We look at the volume per atom and density of 11 crystals that contain lead. The numbers are calculated, not measured. The method is PBE, and the program is VASP. Mean atomic mass needs no calculation of the crystal. The formula fixes it.

```
crystal             volume per atom (Å³)  density (g/cm³)  mean atomic mass (u)
ZnCdSn2PbSe5 (Cm)                  26.59            6.354                 101.7
Rb2SnPbI6 (P4/mmm)                 50.88            4.107                 125.8
HfSi2PbO8 (Cmm2)                   10.66            7.398                  47.5
BaTiSnPbO6 (Aem2)                  15.24            6.614                  60.7
CdPbS2 (R-3m)                      23.78            6.699                  95.9
La2Au2GePb (P3m1)                  25.83           10.196                 158.6
GaPb2BiO6 (Fm-3m)                  13.89            9.437                  78.9
Sc2SiPb (Pmn2_1)                   22.06            6.120                  81.3
ZnHgPb6Se8 (P2/m)                  29.50            7.532                 133.8
Li2SnPb (Heusler)                  21.65            6.516                  84.9
Si8GePb (R3m)                      22.42            3.736                  50.5
```

The volume per atom is largest for Rb2SnPbI6 (50.88 Å³). It is smallest for HfSi2PbO8 (10.66 Å³). The volume per atom and the mean atomic mass tend to go together. A larger volume per atom mostly comes with a higher mean atomic mass. Rb2SnPbI6 and La2Au2GePb do not fit the tendency. Rb2SnPbI6 has a larger volume per atom (50.88 Å³, against 25.83 Å³ for La2Au2GePb). Its mean atomic mass is lower all the same (125.8 u, against 158.6 u). The 3 crystals that contain oxygen have a mean volume per atom of 13.26 Å³. The others have a mean of 27.84 Å³. A caution applies here. The calculations say nothing about whether each crystal can be made. Some are known only on paper.